The table below contains 8 indium-doped crystals, together with their change in volume per atom, maximum gap near the Fermi level and distance to the site's neighbours as calculated in VASP with r2SCAN.

```
crystal    crystal structure                      defect  change in volume (%)  max. gap near the Fermi level (eV)  mean distance to neighbours (Å)
AlGaAsP                 P3m1  In-doped, cell of 32 atoms                   1.5                                 1.4                            2.545
SnSiO4               P-42_1m  In-doped, cell of 24 atoms                   1.1                                 2.7                            2.107
AlAgO2              P6_3/mmc  In-doped, cell of 32 atoms                   4.2                                 1.7                            2.100
AlGeP                   P3m1  In-doped, cell of 24 atoms                   2.0                                 0.2                            2.577
ZnCdHgTe3               P3m1  In-doped, cell of 24 atoms                   1.4                                 0.4                            2.875
Cd2HgF6                P-3m1  In-doped, cell of 36 atoms                   0.6                                 2.3                            2.219
TiMnO3                   R-3  In-doped, cell of 40 atoms                   0.8                                 1.5                            2.163
MgScGaO4                 R3m  In-doped, cell of 28 atoms                   3.7                                 3.3                            2.083
```

As a general tendency, the distance to the site's neighbours is smaller where the maximum gap near the Fermi level is larger. An exception is found in In-doped SnSiO4 and In-doped AlAgO2: although the maximum gap near the Fermi level of In-doped SnSiO4 is larger (2.7 eV against 1.7 eV), its distance to the site's neighbours is larger than that of In-doped AlAgO2 (2.107 Å against 2.100 Å).